# Worked example: transverse speed of sound, Poisson's ratio and Young's modulus of crystals that contain arsenic

Here we look at 7 crystals that contain arsenic. Their transverse speed of sound, Poisson's ratio and Young's modulus were calculated with GFN1-xTB, using tblite, and are collected in the table. The mean atomic mass is not a result of the calculations. It follows directly from the chemical formula.

| crystal | structure | transverse speed of sound (km/s) | Poisson's ratio | mean atomic mass (u) | Young's modulus (GPa) |
|---|---|---|---|---|---|
| In5As4P | I-4 | 1.71 | 0.37 | 90.48 | 43.41 |
| GaInAs2 | P3m1 | 1.76 | 0.37 | 83.60 | 46.56 |
| GaInAsP | P-4m2 | 2.31 | 0.33 | 72.61 | 69.46 |
| Ga3SbAs2P2 | Cm | 2.45 | 0.29 | 67.84 | 79.29 |
| Al4As3P | Pc | 2.96 | 0.30 | 45.46 | 79.96 |
| Al2AsP | P2_13 | 3.25 | 0.27 | 39.96 | 91.78 |
| B4AsP3 | I-42m | 6.09 | 0.17 | 26.39 | 311.61 |

Of the crystals in the table, B4AsP3 has the highest transverse speed of sound, 6.09 km/s, and In5As4P the lowest, 1.71 km/s. If you rank the crystals by transverse speed of sound and then by Young's modulus, you obtain the same list both times.